Calculated density, refractive index, mean nearest-neighbour distance and effective hole mass (method PBEsol, code unnamed) are tabulated for 12 crystals that contain selenium.

| crystal | structure | density (g/cm³) | long-wavelength refractive index | mean nearest-neighbour distance (Å) | hole mass (mₑ) |
|---|---|---|---|---|---|
| Ba3SeS2 | P-3m1 | 4.68 | 2.274 | 3.189 | 0.5 |
| Ca2GaAgSe4 | I-42m | 4.09 | 2.434 | 2.546 | 2.2 |
| Zn2SeS | P3m1 | 4.84 | 2.576 | 2.350 | 0.3 |
| In2SeS2 | Cc | 4.69 | 2.626 | 2.489 | 0.8 |
| Ba5SeS4 | C2/m | 4.58 | 2.258 | 3.165 | 0.6 |
| Li2In2SeS3 | C2 | 3.75 | 2.320 | 2.443 | 0.5 |
| Zn2AlAgSeS3 | Cm | 4.42 | 2.551 | 2.323 | 0.4 |
| NaYSeS | Cm | 3.94 | 2.407 | 2.792 | 0.5 |
| CaMg3Se4 | Cm | 3.18 | 2.154 | 2.590 | 0.7 |
| Mg2Cd2SeS3 | Cm | 3.81 | 2.292 | 2.481 | 0.6 |
| ZnAlPSe | R3m | 3.95 | 2.792 | 2.364 | 0.3 |
| Zn3CdSeS3 | R3m | 4.72 | 2.554 | 2.370 | 0.3 |

ZnAlPSe has the highest refractive index in the table (2.792), and CaMg3Se4 has the lowest refractive index (2.154). Across the table, the mean nearest-neighbour distance largely falls as the refractive index rises. The trend does not hold for In2SeS2 compared with Zn2AlAgSeS3. With a refractive index of 2.626 against 2.551, In2SeS2 still has the larger mean nearest-neighbour distance, 2.489 Å against 2.323 Å. Ba3SeS2 versus CaMg3Se4 is a further counterexample: the refractive index is higher for Ba3SeS2 (2.274 against 2.154), whereas the mean nearest-neighbour distance is larger for Ba3SeS2 (3.189 Å against 2.590 Å). A similar refractive index does not imply a similar mean nearest-neighbour distance: Ba3SeS2 has 2.274 and 3.189 Å, Mg2Cd2SeS3 has 2.292 and 2.481 Å. Of the entries, 4 contain zinc. Their mean refractive index is 2.618, compared with 2.346 for the remainder.